# Table: Poisson's ratio and volume per atom of crystals of four elements

This entry records the Poisson's ratio and volume per atom of 18 crystals of four elements. The values came from MACE-MPA-0 calculations run in MACE.

```
crystal              Poisson's ratio  volume per atom (Å³)
Ta2Nb2CN3 (C2/m)              0.2848                  10.9
CaMgGe4O10 (P1)               0.2714                  11.4
LiLaRu2O6 (Imm2)              0.3682                  11.7
Fe2CoNi4Pd (P4/mmm)           0.2989                  11.9
Mn2CdSnO6 (R3)                0.3651                  12.0
LiScPb2O6 (P-31m)             0.2904                  13.1
B3SbAsP (Imm2)                0.3220                  14.5
BaSrZr2O6 (Fm-3m)             0.2619                  15.1
NbNiWMo (F-43m)               0.4144                  15.2
Sr2LaTaN4 (C2/m)              0.2250                  15.8
Si2GeSn3O12 (P1)              0.2090                  16.1
NiCu2Ag3Sn2 (Pmm2)            0.3729                  16.8
Sc3Zr3FeTe2 (Amm2)            0.2901                  21.5
Mg2Zn2SeS3 (P3m1)             0.3206                  22.7
BaZn2AsP (P3m1)               0.2862                  23.7
RbMgHBr2 (Pmmm)               0.2092                  25.2
Mg3CdTe3Se (Pmm2)             0.3416                  33.1
GaInCdTe4 (P222)              0.2947                  35.7
```

No clear tendency linked the volume per atom to the Poisson's ratio among these crystals.